# Overview of maximum gap near the Fermi level, distance to the site's neighbours, substitution energy and change in volume per atom for aluminium-doped crystals

For 13 aluminium-doped crystals, the table lists maximum gap near the Fermi level, distance to the site's neighbours, substitution energy and change in volume per atom. These are calculated values, obtained with PBEsol in VASP.

| crystal | crystal structure | defect | max. gap near the Fermi level (eV) | mean distance to neighbours (Å) | substitution energy (eV) | change in volume (%) |
|---|---|---|---|---|---|---|
| ScGa2InO6 | R3 | Al-doped, cell of 40 atoms | 2.9 | 1.95 | -2.85 | -0.8 |
| MgHgS2 | R3m | Al-doped, +1.5% biaxial strain in the (0001) plane, cell of 28 atoms | 0.8 | 2.29 | -1.47 | -0.8 |
| Ga3InO6 | R3 | Al-doped, cell of 40 atoms | 2.2 | 1.96 | -2.77 | -0.8 |
| ZnCd5Se6 | R3 | Al-doped, cell of 24 atoms | 0.5 | 2.45 | 0.45 | -0.2 |
| CaZnF4 | Cmmm | Al-doped, cell of 24 atoms | 4.3 | 1.85 | 2.92 | -2.7 |
| HfSnS4 | Imma | Al-doped, cell of 24 atoms | 0.3 | 2.45 | -0.86 | -3.0 |
| ZnS | P6_3mc | Al-doped, +1.6% biaxial strain in the (0001) plane, cell of 32 atoms | 2.0 | 2.30 | 1.01 | 0.2 |
| Mg3ZnO4 | Pm-3m | Al-doped, cell of 32 atoms | 2.0 | 1.95 | -1.67 | 0.8 |
| HfSiSn2O8 | Cmm2 | Al-doped, cell of 48 atoms | 2.2 | 1.97 | -1.59 | -1.5 |
| MgCdS2 | P3m1 | Al-doped, cell of 36 atoms | 1.9 | 2.29 | 0.12 | -0.3 |
| Y2Si2O7 | C2/m | Al-doped, cell of 33 atoms | 4.7 | 1.75 | 2.69 | 1.6 |
| Cs2CdSe2O6 | R-3m | Al-doped, cell of 44 atoms | 3.6 | 1.97 | -1.53 | -1.4 |
| Si2N2O | Cmc2_1 | Al-doped, cell of 30 atoms | 4.8 | 1.81 | 1.87 | 2.2 |

In most cases a larger maximum gap near the Fermi level goes with a smaller distance to the site's neighbours, although there are exceptions. Al-doped Cs2CdSe2O6 goes against this: its maximum gap near the Fermi level is larger than that of Al-doped Mg3ZnO4 (3.6 eV against 2.0 eV), yet its distance to the site's neighbours is larger (1.97 Å against 1.95 Å). Split the table into the 4 crystals that contain sulfur and the rest, and the mean distance to the site's neighbours is 2.33 Å in the first group and 1.96 Å in the second.

Each defect is neutral, and its energy is taken relative to the pure elements for the atoms exchanged.